I calculated the longitudinal speed of sound, density, formation energy and elastic constant C12 of 15 crystals that contain selenium with MACE-MPA-0, using MACE, and collected the results in the following table.

| crystal | longitudinal speed of sound (km/s) | density (g/cm³) | formation energy (eV/atom) | C12 (GPa) |
|---|---|---|---|---|
| Ge3PbTeSe3 (P4/mmm) | 3.716 | 6.30 | -0.1747 | 9.96 |
| Co3Se4 (Fd-3m) | 4.723 | 6.69 | -0.2860 | 73.14 |
| Sn3Se2S (P-3m1) | 3.678 | 5.64 | -0.4234 | 31.83 |
| PdSnSe (P2_13) | 3.672 | 7.70 | -0.4845 | 52.01 |
| Zn6Te5Se (P31m) | 3.771 | 5.34 | -0.5278 | 36.97 |
| AlMo4Se8 (F-43m) | 4.530 | 6.39 | -0.6398 | 61.03 |
| Zn6TeSe4S (P3m1) | 4.177 | 4.98 | -0.6757 | 42.23 |
| MgSnPbSe3 (P3m1) | 3.588 | 6.17 | -0.7122 | 32.84 |
| Ta3SnSe6 (P6_3/mcm) | 3.590 | 7.78 | -0.7292 | 40.51 |
| Y2PTe2Se (P-3m1) | 4.125 | 5.83 | -0.8398 | 37.21 |
| Sc2GaInSe6 (P-6m2) | 3.902 | 4.75 | -0.9388 | 61.83 |
| ZrHfTiSe6 (P3m1) | 4.491 | 6.83 | -0.9778 | 54.35 |
| CaZnTeSe (P3m1) | 3.380 | 3.90 | -1.1039 | 26.18 |
| Zr2SeC (P6_3/mmc) | 6.274 | 6.82 | -1.2010 | 86.43 |
| YInSeO (R3m) | 3.977 | 5.29 | -1.9001 | 39.74 |

Crystals with a higher elastic constant C12 tended to have a higher longitudinal speed of sound as well. The trend was broken by PdSnSe and Y2PTe2Se: although the elastic constant C12 of PdSnSe (52.01 GPa) was higher than that of Y2PTe2Se (37.21 GPa), its longitudinal speed of sound (3.672 km/s) was lower than that of Y2PTe2Se (4.125 km/s).